Computed maximum shift of a host atom and outward shift of the neighbours of point defects in crystals that contain titanium

The table below lists maximum shift of a host atom and outward shift of the neighbours for 16 point defects in crystals that contain titanium, all calculated with MACE-MPA-0 in MACE 0.3.16.

\begin{tabular}{lrrrr}
\hline
crystal & crystal structure & defect & max. shift of a host atom (Å) & mean outward shift of neighbours (Å) \\
\hline
Ti2O3 & R-3c & O vacancy, cell of 39 atoms & 0.18 & -0.11 \\
TiPtSn & half-Heusler & Pt vacancy, cell of 23 atoms & 0.19 & -0.10 \\
ZrTi2N3 & I4/mmm & Ti-on-Zr antisite, cell of 30 atoms & 0.07 & -0.07 \\
HfTiS4 & Pc & Ti-on-Hf antisite, cell of 24 atoms & 0.11 & -0.07 \\
Zr3TiO8 & I-42m & O vacancy (4-fold site), cell of 23 atoms & 0.30 & -0.06 \\
Ba2TiNbO6 & P4/mmm & Ti-on-Ba antisite, cell of 30 atoms & 0.39 & -0.05 \\
HfTi3CN3 & P4/mmm & Ti-on-Hf antisite, cell of 32 atoms & 0.04 & -0.04 \\
HfTi4N5 & R-3m & Ti-on-Hf antisite, cell of 40 atoms & 0.04 & -0.03 \\
Ti4ZnSiC2 & P-6m2 & Ti vacancy (site 1 of 2), cell of 31 atoms & 0.24 & 0.06 \\
BaSrTi2O6 & P4/mmm & Ti vacancy, cell of 29 atoms & 0.22 & 0.12 \\
Ti2ZnCdO6 & R3 & Zn vacancy, cell of 39 atoms & 0.22 & 0.15 \\
SrTiO3 & P4mm & O vacancy (4-fold site), cell of 39 atoms & 0.19 & 0.16 \\
TiGeO4 & Cmmm & Ge vacancy, cell of 23 atoms & 0.41 & 0.18 \\
TiIrSi2 & P2\_1/m & Ir-on-Si antisite (6-fold site), cell of 32 atoms & 0.52 & 0.18 \\
Ti3WO8 & Cmmm & O vacancy (site 2 of 3), cell of 23 atoms & 0.40 & 0.34 \\
TiSiC2 & Cm & Si vacancy (site 4 of 5), cell of 39 atoms & 1.59 & 0.74 \\
\hline
\end{tabular}

In most cases a larger maximum shift of a host atom goes along with a larger outward shift of the neighbours. The trend breaks for the Ti-on-Ba antisite in Ba2TiNbO6 and the O vacancy in SrTiO3. With 0.39 Å against 0.19 Å, the maximum shift of a host atom of the Ti-on-Ba antisite in Ba2TiNbO6 is larger, while its outward shift of the neighbours of −0.05 Å is smaller than the 0.16 Å of the O vacancy in SrTiO3. Averaged over the 3 crystals that contain silicon, the outward shift of the neighbours is 0.33 Å. The others average 0.03 Å.